## Results for germanium vacancies in crystals that contain germanium: defect formation energy, outward shift of the neighbours, maximum shift of a host atom and density of states near the Fermi level

Listed here are defect formation energy, outward shift of the neighbours, maximum shift of a host atom and density of states near the Fermi level for 10 germanium vacancies in crystals that contain germanium. They were obtained from calculations with the unnamed plane-wave code at the PBE level.

| crystal | crystal structure | defect | defect formation energy (eV) | mean outward shift of neighbours (Å) | max. shift of a host atom (Å) | DOS within 0.4 eV of the Fermi level (states/eV per atom) |
|---|---|---|---|---|---|---|
| La4InGe4Sn | P4/m | Ge vacancy, cell of 29 atoms | 1.4 | −0.02 | 0.064 | 0.522 |
| FeCu2GeS4 | I-42m | Ge vacancy, cell of 31 atoms | 1.7 | 0.04 | 0.110 | 0.475 |
| Pt4SiGe | Cmmm | Ge vacancy, cell of 23 atoms | 2.1 | −0.09 | 0.087 | 0.349 |
| GeSn | P2_1/m | Ge vacancy (next to 1 Ge and 3 Sn), cell of 23 atoms | 1.7 | −0.37 | 0.431 | 0.321 |
| NiPtSiGe | Pm | Ge vacancy (8-fold site), cell of 31 atoms | 1.2 | −0.06 | 0.215 | 0.318 |
| WMoSi3Ge | Amm2 | Ge vacancy, cell of 35 atoms | 1.9 | −0.07 | 0.203 | 0.305 |
| W2Si3Ge | Amm2 | Ge vacancy, cell of 35 atoms | 1.5 | −0.07 | 0.206 | 0.289 |
| Ge5Sn3 | Amm2 | Ge vacancy (site 3 of 4), cell of 31 atoms | 1.5 | −0.38 | 0.526 | 0.277 |
| SiGe5Sn6 | Cm | Ge vacancy (site 4 of 5), cell of 23 atoms | 2.2 | −0.15 | 0.577 | 0.252 |
| GeSn2C | R3m | Ge vacancy, cell of 27 atoms | −0.5 | −0.36 | 0.438 | 0.209 |

- In general, the maximum shift of a host atom is smaller where the outward shift of the neighbours is larger. The relation is a tendency, not a rule.
- A counterexample is the Ge vacancy in NiPtSiGe against the Ge vacancy in Pt4SiGe: its outward shift of the neighbours is larger (−0.06 Å against −0.09 Å), but its maximum shift of a host atom of 0.215 Å is larger than the 0.087 Å of the Ge vacancy in Pt4SiGe.
- The 5 crystals that contain tin have a mean outward shift of the neighbours of −0.26 Å. For the others the mean is −0.05 Å.

All defects are treated as neutral, with energies for atoms exchanged with the pure elements.